# Crystals that contain nickel compared by density and formation energy

What follows is a table of 10 crystals that contain nickel. For each, the density and formation energy come from calculations with PBEsol, carried out in VASP 6.6.1. Calculations of this kind do not show whether all of these crystals can actually be made, and some of them exist only on paper.

```
crystal	density (g/cm³)	formation energy (eV/atom)
Ba2NiPtO6 (P3m1)	7.359	-1.722
Co6NiRuSi16 (Fm-3m)	5.194	-0.541
YZnNi4 (Cmmm)	7.962	-0.392
FeNiB (Fmmm)	8.101	-0.316
Ti2Ta2Co5Ni (P4mm)	10.633	-0.215
TiNi2Ag (Heusler)	8.702	-0.162
MnNi7 (Cmmm)	9.120	-0.031
Co3Ni (Imm2)	9.449	-0.003
InNi2Ag (P-6m2)	8.927	0.079
NiIrW4 (R-3m)	16.370	0.746
```

Of all the crystals in the table, NiIrW4 has the highest formation energy, at 0.746 eV/atom, and Ba2NiPtO6 has the lowest, at -1.722 eV/atom. There is a general tendency in the table for a higher formation energy to go along with a higher density. Compare InNi2Ag and Ti2Ta2Co5Ni: the formation energy is higher for InNi2Ag (0.079 eV/atom, against -0.215 eV/atom), while the density is lower (8.927 g/cm³, against 10.633 g/cm³).